The following table collects the calculated ionisation energy, electron affinity and band gap of 8 films that contain oxygen. The calculations were carried out in GPAW at the HSE06@PBE level. Structural relaxation preceded the calculations and was carried out with PBEsol.

| crystal | crystal structure | film | ionisation energy (eV) | electron affinity (eV) | band gap (eV) |
|---|---|---|---|---|---|
| SrCa3O4(010) | C2/m | 3.4 Å | 4.833 | 1.3 | 3.576 |
| Si2SeO3(0001) | – | 7 Å, Se at the surface | 7.162 | 3.6 | 3.528 |
| GeO2(001) | – | 7 Å, Ge at the surface | 8.442 | 6.2 | 2.259 |
| MgZnO2(110) | – | 8 Å, Zn at the surface | 5.873 | 2.9 | 2.981 |
| Al2GaInO6(10-10) | P-3m1 | 5.5 Å | 7.566 | 4.2 | 3.334 |
| PbSO3(010) | P2_1/m | 10.6 Å | 6.916 | 2.7 | 4.237 |
| TaAlO4(100) | C2/m | 11.6 Å | 8.889 | 3.0 | 5.881 |
| HfO2(001) | I4_1/amd | 5.2 Å | 7.090 | 1.7 | 5.367 |

The electron affinity and the ionisation energy tend to rise together across the table. The tendency does not hold for MgZnO2(110) and HfO2(001). With an electron affinity of 2.9 eV, MgZnO2(110) exceeds HfO2(001) (1.7 eV), but the ionisation energy of MgZnO2(110), 5.873 eV, is lower than that of HfO2(001), 7.090 eV. Another case of this kind concerns Al2GaInO6(10-10) and TaAlO4(100). Although the electron affinity of Al2GaInO6(10-10) (4.2 eV) is larger than that of TaAlO4(100) (3.0 eV), the ionisation energy of Al2GaInO6(10-10), 7.566 eV, is lower than the 8.889 eV found for TaAlO4(100). The ionisation energy ranges from 4.833 eV for SrCa3O4(010) to 8.889 eV for TaAlO4(100).